Calculated formation energy and maximum atomic spin moment of 9 crystals of space group P6_3/mmc (PBE, VASP).

| crystal | formation energy (eV/atom) | max. spin moment of an atom (μB) |
|---|---|---|
| Lu2In3Fe | −0.246 | 2.4 |
| LaCrP3 | −0.646 | 1.4 |
| LaZnCo2 | −0.117 | 1.0 |
| Hf2CoP2 | −1.138 | 0.2 |
| Hf9Cr4Co | −0.059 | 0.1 |
| Ni2Rh3B4 | −0.277 | 0.0 |
| Ta3Cr2AlB5 | −0.251 | 0.0 |
| Nb2Co3Ge | −0.311 | 0.0 |
| Mg10Ni3Pd | −0.202 | 0.0 |

The formation energy ranges from −1.138 eV/atom for Hf2CoP2 to −0.059 eV/atom for Hf9Cr4Co. The formation energy does not follow the maximum atomic spin moment in any clear way here.